### The mean nearest-neighbour distance and net spin moment per atom of crystals that contain aluminium as calculated

This table holds calculated mean nearest-neighbour distance and net spin moment per atom for 8 crystals that contain aluminium. I ran the calculations in Quantum ESPRESSO 7.5 at the PBEsol level. The mean atomic mass is listed for reference and follows from the formula alone.

| crystal | structure | mean atomic mass (u) | mean nearest-neighbour distance (Å) | net moment per atom (μB) |
|---|---|---|---|---|
| AlNiF5 | Immm | 25.8 | 1.81 | 0.3 |
| AlCoPt | I4mm | 93.7 | 2.51 | 0.3 |
| La2AlRuO6 | P4/mmm | 50.2 | 2.06 | 0.0 |
| Al2CoNi | Heusler | 42.9 | 2.46 | 0.1 |
| AlCoF5 | Immm | 25.8 | 1.81 | 0.4 |
| AlMo4S8 | F-43m | 51.3 | 2.31 | 0.0 |
| Al4NiPdO8 | F-43m | 28.6 | 1.93 | 0.0 |
| La2AlFeO6 | C2/m | 45.7 | 2.01 | 0.5 |

As a rule, the mean nearest-neighbour distance and the mean atomic mass rise together in this table, though not in every case. One deviation concerns Al2CoNi and La2AlRuO6: with 2.46 Å against 2.06 Å, Al2CoNi has the larger mean nearest-neighbour distance, yet its mean atomic mass, 42.9 u, is lower than the 50.2 u of La2AlRuO6.